## Table of minimum direct gap and mean nearest-neighbour distance, films that contain antimony

The table holds calculated minimum direct gap and mean nearest-neighbour distance of 6 films that contain antimony. Method: PBE+D4. Program: CP2K.

| crystal | crystal structure | film | minimum direct gap (eV) | mean nearest-neighbour distance (Å) |
|---|---|---|---|---|
| B2SbAs(11-20) | R3m | 3.5 Å | 1.56 | 2.0475 |
| GaInSbN(11-20) | P3m1 | 3.9 Å | 1.35 | 2.1104 |
| In5Sb2P3(110) | – | 10 Å, Sb at the surface | 0.34 | 2.5790 |
| In3SbP2(010) | Imm2 | 13.1 Å | 0.43 | 2.6033 |
| Cd2SbAs(010) | – | 8 Å, Sb at the surface | 0.69 | 2.6582 |
| SrCaSbI(110) | P4/mmm | 16.5 Å | 0.25 | 3.1810 |

Crystals with a larger minimum direct gap mostly have a smaller mean nearest-neighbour distance. Cd2SbAs(010) and In5Sb2P3(110) break the trend. The minimum direct gap is larger for Cd2SbAs(010) (0.69 eV) than for In5Sb2P3(110) (0.34 eV). The mean nearest-neighbour distance is larger for Cd2SbAs(010) (2.6582 Å) than for In5Sb2P3(110) (2.5790 Å). The minimum direct gap is largest for B2SbAs(11-20) (1.56 eV) and smallest for SrCaSbI(110) (0.25 eV).